Calculations with SevenNet-l3i5 in SevenNet 0.13.0 gave the density and longitudinal speed of sound for 11 crystals of four elements, which are tabulated below.

```
crystal     structure  density (g/cm³)  longitudinal speed of sound (km/s)
HfV2MoN4         P2/m            9.000                                6.61
CoCuAu2Sn4       P2/m            9.951                                3.31
ZnCdCu2O4      P4/mmm            7.073                                5.61
Ag2HgSnS4        Ama2            5.374                                3.53
LuYAl2O6       P2_1/c            5.627                                6.18
MgZnGeO4         Imma            5.062                                7.20
Mg2ZnCd3O6         Cm            5.219                                5.28
AlGaCu2O4        P2/m            5.550                                6.59
AlGaSb2N4          Pm            5.486                                4.71
Na3LiB4O8          P1            2.021                                5.79
HfTiSiC           R3m            7.710                                5.89
```

Of the crystals listed, MgZnGeO4 had the highest longitudinal speed of sound (7.20 km/s) and CoCuAu2Sn4 the lowest (3.31 km/s). The values gave no indication of a clear link between the density and the longitudinal speed of sound. The calculations did not show that all of the crystals can be prepared. Some of them exist only on paper.